What follows are the calculated longitudinal speed of sound, transverse speed of sound and volume per atom of 9 crystals of space group R-3m. The method was PBEsol, and the program was GPAW 26.7.0.

\begin{tabular}{lrrr}
\hline
crystal & longitudinal speed of sound (km/s) & transverse speed of sound (km/s) & volume per atom (Å³) \\
\hline
K4HgAs2 & 2.9 & 1.577 & 36.99 \\
InSbTe2 & 3.3 & 1.847 & 30.49 \\
CdPbTe2 & 3.1 & 1.538 & 29.84 \\
SnPbSe2 & 3.6 & 2.073 & 27.22 \\
CdPbSe2 & 3.5 & 1.774 & 25.10 \\
CdSnAs2 & 4.0 & 2.047 & 22.20 \\
MgPd & 4.6 & 2.117 & 16.06 \\
AlNi & 6.5 & 3.415 & 12.24 \\
BaMgC2O6 & 5.7 & 3.021 & 12.08 \\
\hline
\end{tabular}

Of all the crystals here, AlNi has the highest longitudinal speed of sound, at 6.5 km/s. K4HgAs2 has the lowest, at 2.9 km/s. Look down the table, and a pattern appears. A higher transverse speed of sound generally goes with a higher longitudinal speed of sound. K4HgAs2 and CdPbTe2 go against this tendency. K4HgAs2 has the higher transverse speed of sound, 1.577 km/s against 1.538 km/s. Yet its longitudinal speed of sound is lower, 2.9 km/s against 3.1 km/s. On average, the longitudinal speed of sound is 3.4 km/s for the 3 crystals that contain lead. For the rest, it is 4.5 km/s.